Computed minimum optical phonon frequency, mean nearest-neighbour distance and maximum zone-centre phonon frequency without LO shift across crystals of space group Pmm2

Here we look at 14 crystals of space group Pmm2. Their minimum optical phonon frequency, mean nearest-neighbour distance and maximum zone-centre phonon frequency without LO shift were calculated in UPET 0.3.1 with PET-OMat-S, and the table below shows the results.

| crystal | min. optical phonon at Γ (cm⁻¹) | mean nearest-neighbour distance (Å) | max. phonon at Γ, no LO shift (cm⁻¹) |
|---|---|---|---|
| VSiSnC | 86.02 | 2.1162 | 798.45 |
| VWC2 | 215.10 | 2.1544 | 643.39 |
| Nb7MoN8 | 128.07 | 2.2072 | 639.61 |
| NiPdS2 | 51.74 | 2.2322 | 407.91 |
| NbWSiC | 117.15 | 2.3199 | 572.60 |
| MgBeCd2Se4 | 44.80 | 2.4476 | 457.42 |
| Al3Ni3Ru2 | 127.84 | 2.4926 | 381.80 |
| MgCdPCl | 54.66 | 2.4978 | 384.86 |
| AlCoNiPt | 125.48 | 2.5537 | 293.49 |
| NiCu2Ag | 94.03 | 2.5640 | 238.19 |
| Ti3TaSi4 | 101.70 | 2.6588 | 403.39 |
| HfTa3Si4 | 13.65 | 2.6702 | 387.06 |
| GaIn3Sb3As | 35.09 | 2.7533 | 201.91 |
| Y2Zn4CoPb4 | 30.75 | 2.8809 | 186.60 |

The mean nearest-neighbour distance ranges from 2.1162 Å for VSiSnC up to 2.8809 Å for Y2Zn4CoPb4. If you plot the mean nearest-neighbour distance against the maximum zone-centre phonon frequency without LO shift, most points follow a falling trend, so a higher maximum zone-centre phonon frequency without LO shift usually means a smaller mean nearest-neighbour distance. You can see an exception in Ti3TaSi4 and Al3Ni3Ru2: Ti3TaSi4 has the higher maximum zone-centre phonon frequency without LO shift of the two, 403.39 cm⁻¹ compared with 381.80 cm⁻¹, and still its mean nearest-neighbour distance (2.6588 Å) is larger than that of Al3Ni3Ru2 (2.4926 Å).